The distance to the site's neighbours and change in volume per atom of 11 point defects in crystals that contain copper were computed in SevenNet at the SevenNet-0 level and are listed here.

| crystal | crystal structure | defect | mean distance to neighbours (Å) | change in volume (%) |
|---|---|---|---|---|
| Cu3AsS4 | P-43m | Cl-doped, cell of 32 atoms | 2.555 | 1.27 |
| Al2Cu | I4/mcm | 12.5% Pt | 2.594 | 1.49 |
| CaCuO2 | P4/mmm | Na-doped, cell of 32 atoms | 2.598 | −0.30 |
| CuAg2Sn | Pmn2_1 | Ga-doped, cell of 32 atoms | 2.858 | −1.25 |
| Al5CuWMo | P4/mmm | Nb-doped, cell of 32 atoms | 2.763 | 0.76 |
| Cu3PS4 | Pmn2_1 | Si-doped, cell of 64 atoms | 2.153 | 0.18 |
| MgCuAs | P4/nmm | Ni-doped, cell of 24 atoms | 2.711 | −1.04 |
| Al4CuPt | R-3m | Sn-doped, cell of 24 atoms | 2.858 | 2.23 |
| Zr3Cu4Si2 | P-62m | As-doped, cell of 27 atoms | 2.500 | 0.40 |
| Al4CuRh | I422 | Pt-doped, cell of 24 atoms | 2.612 | 0.54 |
| CaCu2O3 | Pmmn | Ga-doped, cell of 48 atoms | 1.959 | −0.02 |

With almost equal distances to the site's neighbours of 2.594 Å and 2.598 Å, the crystals Al2Cu with 12.5% Pt and Na-doped CaCuO2 still differ in change in volume per atom, at 1.49 % and −0.30 %. No clear link between the distance to the site's neighbours and the change in volume per atom appears in these data.